Densities of states near the Fermi level of crystals of three elements

Below you'll find densities of states near the Fermi level of 9 crystals of three elements, as calculated with rev-vdW-DF2 in Quantum ESPRESSO. For the structures themselves, a prior relaxation with PBE was used. Keep in mind that the mean atomic mass is simply worked out from the formula.

```
crystal  structure  mean atomic mass (u)  DOS within 0.2 eV of the Fermi level (states/eV per atom)
YSbTe4       P-6m2                   120                                                      0.532
NiPtRu2       P2/m                   114                                                      1.540
In2SbP        R-3m                    96                                                      0.498
HgPdSi2       Cmcm                    91                                                      0.462
Ga2SbP        R-3m                    73                                                      0.448
Nb2AsP        Imm2                    73                                                      0.185
TiWC2         R-3m                    64                                                      0.353
TiTaC2        R-3m                    63                                                      0.302
Zr3NbN4      Pm-3m                    53                                                      0.417
```

There is a tendency for mean atomic mass and density of states near the Fermi level to rise together: where the mean atomic mass is higher, the density of states near the Fermi level is usually higher too. Nb2AsP goes against this: its mean atomic mass is higher than that of Zr3NbN4 (73 u against 53 u), yet its density of states near the Fermi level is lower, 0.185 states/eV per atom against 0.417 states/eV per atom. NiPtRu2 has the highest density of states near the Fermi level here (1.540 states/eV per atom), and Nb2AsP the lowest (0.185 states/eV per atom).